The Fermi velocity and density of states near the Fermi level of crystals that contain germanium

The table below lists the Fermi velocity and density of states near the Fermi level of 7 crystals that contain germanium, as calculated with rSCAN in VASP. Before these calculations, the structures had been relaxed using r2SCAN. Unlike the other columns, the mean atomic mass was taken from the formula rather than calculated.

\begin{tabular}{lrrrr}
\hline
crystal & structure & mean atomic mass (u) & mean Fermi velocity (×10⁵ m/s) & DOS within 0.2 eV of the Fermi level (states/eV per atom) \\
\hline
TaNbGe2 & P-6m2 & 104.8 & 3.86 & 0.859 \\
NbGeSnC & Pmm2 & 74.1 & 4.22 & 0.543 \\
ZrMoSiGe & Pmmm & 72.0 & 5.71 & 0.526 \\
TaGeSnC & Pmm2 & 96.1 & 4.71 & 0.490 \\
GeC & WC type & 42.3 & 10.44 & 0.357 \\
SnGeSiC & Pmm2 & 57.9 & 8.79 & 0.247 \\
GeSnPbC & Pmm2 & 102.6 & 6.84 & 0.240 \\
\hline
\end{tabular}

A lower Fermi velocity was usually found in the crystals whose density of states near the Fermi level was higher. This tendency did not hold for GeC and GeSnPbC. Although GeC had the higher density of states near the Fermi level (0.357 states/eV per atom against 0.240 states/eV per atom), its Fermi velocity of 10.44 ×10⁵ m/s was higher than the 6.84 ×10⁵ m/s of GeSnPbC.

Averaged over the 4 crystals that contain tin, the density of states near the Fermi level was 0.380 states/eV per atom, and over the remaining ones 0.581 states/eV per atom. The highest density of states near the Fermi level in the table was that of TaNbGe2 (0.859 states/eV per atom), and the lowest was that of GeSnPbC (0.240 states/eV per atom).